For 9 crystals of space group P2 that contain chlorine, we calculated the lattice parameter b, density and lattice parameter a with PET-MAD-S 1.6+D3(BJ), using UPET 0.3.1. The results are collected in the table below. The mean atomic mass is not a result of the calculations. It follows directly from the formula.

| crystal | b (Å) | density (g/cm³) | mean atomic mass (u) | a (Å) |
|---|---|---|---|---|
| HfTiBr6Cl2 | 7.697 | 4.3 | 77.67 | 6.279 |
| TiBr3Cl | 7.633 | 3.8 | 64.61 | 6.139 |
| ZrHfBr4Cl4 | 7.595 | 4.1 | 73.11 | 6.387 |
| TiBr2Cl2 | 7.434 | 3.4 | 55.71 | 6.112 |
| ZrHfCl8 | 7.326 | 3.4 | 55.33 | 6.236 |
| HfSnCl8 | 7.301 | 3.6 | 58.08 | 6.200 |
| ZrTiCl8 | 7.271 | 2.7 | 42.27 | 6.092 |
| HfTiCl8 | 7.252 | 3.3 | 51.00 | 6.083 |
| ScTaCl8 | 7.196 | 3.2 | 50.95 | 6.144 |

As a rule, the lattice parameter b tends to be larger where the mean atomic mass is higher. An example that does not fit is ZrHfBr4Cl4, whose mean atomic mass (73.11 u) is higher than that of TiBr3Cl (64.61 u), although its lattice parameter b (7.595 Å) is smaller than that of TiBr3Cl (7.633 Å). The largest lattice parameter b belongs to HfTiBr6Cl2, at 7.697 Å. The smallest belongs to ScTaCl8, at 7.196 Å.